### Band gap, effective electron mass and effective hole mass of crystals of space group R-3m

The table below lists the band gap, effective electron mass and effective hole mass of 11 crystals of space group R-3m, calculated with rVV10 in VASP. Unlike the other columns, the mean atomic mass comes from the formula alone, not from the calculations.

| crystal | band gap (eV) | electron mass (mₑ) | hole mass (mₑ) | mean atomic mass (u) |
|---|---|---|---|---|
| KYS2 | 2.25 | 0.6 | 0.6 | 48 |
| RbYS2 | 2.23 | 0.5 | 0.6 | 60 |
| SnS2 | 0.98 | 0.4 | 0.7 | 61 |
| MgSc2Se4 | 1.41 | 1.9 | 1.4 | 61 |
| HfGeN2 | 0.40 | 0.6 | 0.3 | 70 |
| InS | 0.34 | 0.1 | 0.1 | 73 |
| Sc2TeSe2 | 0.97 | 0.8 | 0.3 | 75 |
| YTlS2 | 1.45 | 1.1 | 0.3 | 89 |
| GeSn3I8 | 1.56 | 0.3 | 0.8 | 120 |
| GeBiSbTe4 | 0.37 | 0.1 | 0.1 | 131 |
| GeBi2Te4 | 0.49 | 0.1 | 0.1 | 143 |

The largest band gap in the table, 2.25 eV, is found for KYS2. At the other end, InS has the smallest band gap, 0.34 eV. Sorting the table by effective hole mass shows the band gap mostly increasing along with it. The rule does not hold for every pair. Although MgSc2Se4 has the larger effective hole mass (1.4 mₑ, compared with 0.6 mₑ for KYS2), its band gap of 1.41 eV is smaller than the 2.25 eV of KYS2.